Crystals that contain nickel compared by density of states near the Fermi level, c-axis product of resistivity and mean free path and basal-plane Drude plasma energy

For 9 crystals that contain nickel, the density of states near the Fermi level, c-axis product of resistivity and mean free path and basal-plane Drude plasma energy were calculated in the unnamed code at the r2SCAN level and are listed below.

```
crystal,DOS within 0.2 eV of the Fermi level (states/eV per atom),c-axis product of resistivity and mean free path (×10⁻¹⁶ Ω m²),basal-plane Drude plasma energy (eV)
NiPdGe (P4/nmm),0.160,31.634,3.46
TaNi3 (I4/mmm),0.364,14.789,4.48
NiPdSn2 (P-3m1),0.472,17.832,7.81
NiCu2Ag (P4mm),0.487,9.790,5.92
Al3NiRh2 (P-3m1),0.607,9.532,5.48
In2Ni3Au (P6/mmm),0.777,7.357,4.32
Ti2NiW (P4/mmm),0.853,14.493,5.29
NiRu5 (P-6m2),0.927,6.962,7.64
Ni4Mo (I4/m),0.984,8.826,2.95
```

- Density of states near the Fermi level ranges from 0.160 states/eV per atom for NiPdGe up to 0.984 states/eV per atom for Ni4Mo.
- Crystals with a larger c-axis product of resistivity and mean free path mostly have a lower density of states near the Fermi level, though not in every case.
- Against the tendency, Ti2NiW shows a larger c-axis product of resistivity and mean free path than Al3NiRh2 (14.493 ×10⁻¹⁶ Ω m² vs. 9.532 ×10⁻¹⁶ Ω m²), while its density of states near the Fermi level is higher (0.853 states/eV per atom vs. 0.607 states/eV per atom).